Calculated work function and density of states near the Fermi level for films that contain aluminium

Listed below are 11 films that contain aluminium with their work function and density of states near the Fermi level. All values were calculated with WC in GPAW. Structural relaxation had been carried out beforehand with PBEsol.

| crystal | crystal structure | film | work function (eV) | DOS within 0.2 eV of the Fermi level (states/eV per atom) |
|---|---|---|---|---|
| Al2Cu(101) | I4/mcm | 9.4 Å | 4.57 | 0.382 |
| Al3Rh(111) | Cu3Au type | 4.4 Å | 4.73 | 0.361 |
| AlGaRu2(110) | P4/mmm | 4.2 Å | 4.72 | 1.591 |
| Al2NiCu(110) | P4/mmm | 8.2 Å | 4.77 | 0.365 |
| MnAl2Cu(110) | P4/mmm | 7.9 Å | 4.64 | 0.569 |
| Al4Co3(110) | C2/m | 10.9 Å | 4.36 | 0.981 |
| AlGaAu(110) | – | 11 Å, Al at the surface | 4.62 | 0.310 |
| TiAlRu2(110) | – | 9 Å, Al at the surface | 4.69 | 0.617 |
| ScAl(110) | CsCl type | 11.8 Å | 3.81 | 0.591 |
| Ta10Al2B3P5(11-20) | – | 8 Å, Al at the surface | 4.74 | 0.621 |
| Al2NiRu(110) | P4/mmm | 10.5 Å | 4.87 | 0.556 |

No clear relation between the work function and the density of states near the Fermi level can be seen in this table. The work function is largest for Al2NiRu(110) (4.87 eV) and smallest for ScAl(110) (3.81 eV). For Al3Rh(111) and AlGaRu2(110), the work function is nearly the same, 4.73 eV against 4.72 eV. Their densities of states near the Fermi level, however, are clearly different, 0.361 states/eV per atom against 1.591 states/eV per atom.